This table reports the formation energy and Fermi velocity of 6 crystals of space group R-3m, calculated with revPBE using SIESTA. The mean atomic mass is not a calculated result but follows directly from the chemical formula.

```
crystal	mean atomic mass (u)	formation energy (eV/atom)	mean Fermi velocity (×10⁵ m/s)
InTl	159.60	0.028	10.8
PtRh	149.00	0.000	4.0
CuPt	129.31	-0.169	7.5
ZrTaGe2	104.36	-0.304	4.4
ZrWN2	75.77	-0.826	5.9
CaSi2	32.08	-0.398	4.1
```

Moving to entries with a higher formation energy, one usually finds that the mean atomic mass is higher as well. Compared with ZrWN2, CaSi2 has a higher formation energy (-0.398 eV/atom vs. -0.826 eV/atom) and still a lower mean atomic mass (32.08 u vs. 75.77 u), contrary to the trend.